### Calculated transverse speed of sound and elastic constant C13 for crystals that contain tin

The table below gives transverse speed of sound and elastic constant C13 for 10 crystals that contain tin, all calculated with PET-MAD-S 1.6 using UPET.

| crystal | transverse speed of sound (km/s) | C13 (GPa) |
|---|---|---|
| CuSnPF (P4/mmm) | 2.52 | 34.1 |
| Mg3Sn (P6_3/mmc) | 2.17 | 31.5 |
| GeSn2Pb (R3m) | 1.69 | 25.6 |
| Ge3Sn3N8 (R-3m) | 4.11 | 85.9 |
| Sn4SeS7 (R3m) | 2.49 | 22.2 |
| BeAg2SnS4 (I-4) | 2.07 | 51.3 |
| In3Au7Sn2Bi3 (P3m1) | 0.54 | 59.5 |
| InCuSn (R-3m) | 1.64 | 52.0 |
| Al5GeSn2 (P3m1) | 1.80 | 41.0 |
| Si3Sn (P3m1) | 3.37 | 32.9 |

In this set, elastic constant C13 and transverse speed of sound do not seem to be related in any clear way. Elastic constant C13 ranges from 22.2 GPa for Sn4SeS7 up to 85.9 GPa for Ge3Sn3N8. Keep in mind that some of these crystals exist only on paper. Whether all of them can be made is not something these calculations show.